### Density and volume per atom of crystals that contain indium from calculation

The table lists the density and volume per atom of 14 crystals that contain indium, calculated with PBE in VASP. The mean atomic mass is derived from the composition and does not depend on the calculations.

| crystal | structure | density (g/cm³) | volume per atom (Å³) | mean atomic mass (u) |
|---|---|---|---|---|
| InCdS3O4 | P-43m | 4.12 | 17.33 | 43.05 |
| Sr2In | P6/mmm | 4.58 | 35.08 | 96.69 |
| In3Cu | P4mm | 5.10 | 33.22 | 102.00 |
| GaIn3P4 | Pm-3m | 5.49 | 20.36 | 67.26 |
| AgInTe2 | I-42d | 5.67 | 35.02 | 119.47 |
| Ti2In | P6/mmm | 5.79 | 20.12 | 70.18 |
| InCu3O3 | R-3m | 6.49 | 12.93 | 50.49 |
| In2CdO4 | spinel | 6.64 | 14.50 | 58.01 |
| TiIn4 | I4/mmm | 6.69 | 25.18 | 101.43 |
| In2SbN3 | I4mm | 6.89 | 15.80 | 65.57 |
| ScIn2N3 | P4/mmm | 7.11 | 12.32 | 52.77 |
| InHgSe2 | I4/mcm | 7.22 | 27.21 | 118.34 |
| InPd2 | fluorite | 9.10 | 19.93 | 109.22 |
| Ta4In | I4/m | 14.58 | 19.10 | 167.72 |

The largest volume per atom belongs to Sr2In (35.08 Å³). The smallest belongs to ScIn2N3 (12.32 Å³). The mean atomic mass and the volume per atom tend to rise together: a higher mean atomic mass usually comes with a larger volume per atom.

Ta4In and Sr2In run against this tendency. The mean atomic mass is 167.72 u for Ta4In and 96.69 u for Sr2In, but the volume per atom of Ta4In, 19.10 Å³, is smaller than that of Sr2In, 35.08 Å³. The mean volume per atom is 14.92 Å³ for the 3 crystals that contain oxygen and 23.94 Å³ for all others.